**Calculated values of density of states near the Fermi level and mean nearest-neighbour distance for films with (0001) faces that contain lithium**

Calculations with r2SCAN in VASP were made for 6 films with (0001) faces that contain lithium, and the density of states near the Fermi level and mean nearest-neighbour distance obtained from them are listed below.

```
crystal       crystal structure                     film  DOS within 0.2 eV of the Fermi level (states/eV per atom)  mean nearest-neighbour distance (Å)
Li(0001)                   R-3m                    5.0 Å                                                      0.502                                2.926
LiAg(0001)                    –  10 Å, Ag at the surface                                                      0.350                                2.702
LiAu(0001)                    –  10 Å, Au at the surface                                                      0.310                                2.593
LiSc(0001)                    –  10 Å, Sc at the surface                                                      1.215                                3.053
Li3Ga2(0001)               R-3m                    9.2 Å                                                      0.447                                2.571
LiZn3(0001)            P6_3/mmc                    6.4 Å                                                      0.364                                2.703
```

The density of states near the Fermi level ranged from 0.310 states/eV per atom for LiAu(0001) to 1.215 states/eV per atom for LiSc(0001). Where the mean nearest-neighbour distance was larger, the density of states near the Fermi level was mostly higher too. This did not hold for LiAg(0001) and Li3Ga2(0001). The mean nearest-neighbour distance of LiAg(0001) was larger (2.702 Å against 2.571 Å), while its density of states near the Fermi level was lower (0.350 states/eV per atom against 0.447 states/eV per atom).